Minimum direct gaps of crystals of three elements

7 crystals of three elements were calculated with MS2 in VASP. The table gives their minimum direct gaps. Structures were relaxed beforehand with PBE+D3(BJ). The column of mean atomic mass was taken from the formulas, not computed.

```
crystal	structure	minimum direct gap (eV)	mean atomic mass (u)
BiSeBr	Pnma	1.8	123
SbSeBr	Pnma	1.7	94
WMo3Se8	Pmm2	1.1	92
SnSeS	P3m1	1.7	77
MoSeS	P-3m1	1.6	69
MoSeS	P-6m2	0.9	69
GeSeS	P3m1	1.0	61
```

The minimum direct gap and the mean atomic mass tend to increase together across the table. Compare SnSeS with WMo3Se8: minimum direct gap 1.7 eV and 1.1 eV, mean atomic mass 77 u and 92 u. Here the larger minimum direct gap comes with the lower mean atomic mass. The minimum direct gap is largest for BiSeBr at 1.8 eV and smallest for MoSeS (P-6m2) at 0.9 eV. 3 entries contain molybdenum. Their minimum direct gap averages 1.2 eV, compared with 1.6 eV for the others.